The table lists the longitudinal speed of sound, shear modulus, transverse speed of sound and bulk modulus of 17 crystals of space group Cmmm, which we calculate with MACE-MPA-0 in MACE.

\begin{tabular}{lrrrr}
\hline
crystal & longitudinal speed of sound (km/s) & shear modulus (GPa) & transverse speed of sound (km/s) & bulk modulus (GPa) \\
\hline
Ba3Ni & 2.20 & 4.8 & 1.10 & 12.5 \\
TiNb & 4.50 & 14.9 & 1.50 & 114.8 \\
TaW & 4.88 & 95.2 & 2.31 & 297.2 \\
LaCo4Ni & 4.77 & 45.4 & 2.35 & 126.3 \\
InCo2Ni & 5.05 & 52.9 & 2.41 & 161.0 \\
TaMo & 5.18 & 83.3 & 2.47 & 256.4 \\
TiMo & 5.80 & 53.5 & 2.68 & 180.3 \\
Fe2NiPt & 5.12 & 84.6 & 2.68 & 195.4 \\
Fe2Ni9Pt & 5.77 & 92.6 & 3.04 & 210.6 \\
Co2NiPt & 5.49 & 115.4 & 3.04 & 221.4 \\
TaMoO4 & 6.44 & 72.3 & 3.09 & 218.0 \\
Fe5Ni & 6.02 & 80.1 & 3.18 & 180.7 \\
Co2NiCu & 6.03 & 92.9 & 3.23 & 200.2 \\
Co2NiRu & 6.27 & 120.4 & 3.52 & 222.0 \\
Ba2SrSn3O9 & 6.07 & 82.7 & 3.53 & 134.4 \\
MgAs2O6 & 7.43 & 93.3 & 4.36 & 146.1 \\
Zr6CN5 & 7.91 & 146.9 & 4.56 & 246.0 \\
\hline
\end{tabular}

- A higher shear modulus tends to go with a higher bulk modulus in this set.
- MgAs2O6 and TaMoO4 run against this tendency: MgAs2O6 has the higher shear modulus of the two (93.3 GPa against 72.3 GPa), yet its bulk modulus, 146.1 GPa, is lower than that of TaMoO4, 218.0 GPa.
- At 297.2 GPa, the bulk modulus of TaW exceeds that of every other crystal here, and at 12.5 GPa, the bulk modulus of Ba3Ni falls below all the rest.
- Compare TaMo and Ba2SrSn3O9: the shear modulus is almost equal (83.3 GPa, 82.7 GPa), whereas the bulk modulus differs clearly (256.4 GPa, 134.4 GPa).
- The 3 crystals that contain tantalum have a mean bulk modulus of 257.2 GPa, the others one of 168.0 GPa.